## Calculated band gap and volume per atom of crystals of four elements

What follows is a set of 12 crystals of four elements, with the band gap and volume per atom of each worked out by calculation with PBEsol in the unnamed code.

| crystal | structure | band gap (eV) | volume per atom (Å³) |
|---|---|---|---|
| TaNbH2O6 | R3 | 2.3 | 8.9 |
| Nb2WCN2 | Amm2 | 0.0 | 10.6 |
| Hf2Ti2C3N | R-3m | 0.0 | 10.9 |
| SiGe2Sn3N8 | Cm | 0.7 | 11.3 |
| Co2Ni2RuSi10 | R3m | 0.0 | 13.1 |
| ThZrTiO6 | Cm | 3.3 | 13.6 |
| Ti4ZnPbN2 | P-6m2 | 0.0 | 13.8 |
| Ba2ZrSnO6 | Fm-3m | 4.2 | 14.3 |
| LiLuRhSb | F-43m | 0.7 | 17.0 |
| LiYRhSb | F-43m | 0.8 | 17.7 |
| Sn6Te3SeS2 | Pmmm | 0.0 | 28.1 |
| SrMg2BiSb | P3m1 | 0.8 | 30.5 |

In this table, the band gap does not rise or fall in any consistent way with the volume per atom. Although ThZrTiO6 and Ti4ZnPbN2 barely differ in volume per atom (13.6 Å³ and 13.8 Å³), their band gap is clearly different (3.3 eV and 0.0 eV). No crystal in the table has a volume per atom above that of SrMg2BiSb, which comes to 30.5 Å³, and none falls below that of TaNbH2O6, at 8.9 Å³. If the table is split in two, the 3 crystals that contain antimony average 21.7 Å³ in volume per atom, while the remaining ones average 13.8 Å³.